Below are 6 crystals of space group R3m that contain nitrogen with their band gap, lattice parameter a and density. The values were calculated with mBEEF, using VASP. For completeness: the mean atomic mass is derived from the formula alone.

| crystal | mean atomic mass (u) | band gap (eV) | a (Å) | density (g/cm³) |
|---|---|---|---|---|
| Ba2AuN | 121.41 | 1.1 | 4.065 | 7.05 |
| Ca2AuN | 72.78 | 0.9 | 3.673 | 5.79 |
| Mg2AuN | 64.90 | 0.0 | 3.149 | 7.66 |
| YScIn2N4 | 52.44 | 1.6 | 3.328 | 6.78 |
| ScGaIn2N4 | 50.04 | 1.6 | 3.204 | 7.20 |
| ScAlIn2N4 | 44.70 | 2.1 | 3.167 | 6.61 |

There is a tendency for the mean atomic mass to be higher in crystals whose lattice parameter a is larger. ScGaIn2N4 and Mg2AuN go against this. The lattice parameter a of ScGaIn2N4 is larger (3.204 Å against 3.149 Å), but its mean atomic mass is lower (50.04 u against 64.90 u).